The minimum direct gaps of crystals that contain oxygen

Using Elk 10.4.9 at the PBE level, we obtain the minimum direct gaps for 16 crystals that contain oxygen. The table below summarizes them. The geometries rest on PBEsol, with which we relax each crystal before the calculations reported here. The formula of each crystal fixes its mean atomic mass, so this column is not a computed result.

| crystal | structure | minimum direct gap (eV) | mean atomic mass (u) |
|---|---|---|---|
| Ca4Bi2O | I4/mmm | 1.06 | 84.9 |
| In2O3 | R-3c | 1.31 | 55.5 |
| ScGaCu2O4 | P-3m1 | 1.59 | 38.2 |
| Na2O | antifluorite | 2.03 | 20.7 |
| SnSiO4 | Cmmm | 2.13 | 35.1 |
| BaTiO3 | P4mm | 2.27 | 46.6 |
| TiO2 | I4_1/amd | 2.48 | 26.6 |
| BaO | NiAs type | 2.54 | 76.7 |
| LaScO3 | cubic perovskite | 2.87 | 46.4 |
| YTaO4 | P-4m2 | 2.91 | 55.6 |
| SrO | NiAs type | 3.20 | 51.8 |
| CaZrSnPbO6 | F-43m | 3.36 | 55.3 |
| BaZr2PbO6 | P4/mmm | 3.51 | 62.3 |
| MgO | zinc blende | 3.62 | 20.2 |
| SrHfO3 | cubic perovskite | 4.00 | 62.8 |
| Sr2TaGaO6 | Fm-3m | 4.06 | 52.2 |

Sr2TaGaO6 shows the largest minimum direct gap in the table (4.06 eV), while Ca4Bi2O shows the smallest (1.06 eV). Across the table, the minimum direct gap and the mean atomic mass vary without a recognizable pattern. A mean minimum direct gap of 3.75 eV characterizes the 3 crystals that contain strontium, compared with 2.44 eV for the others.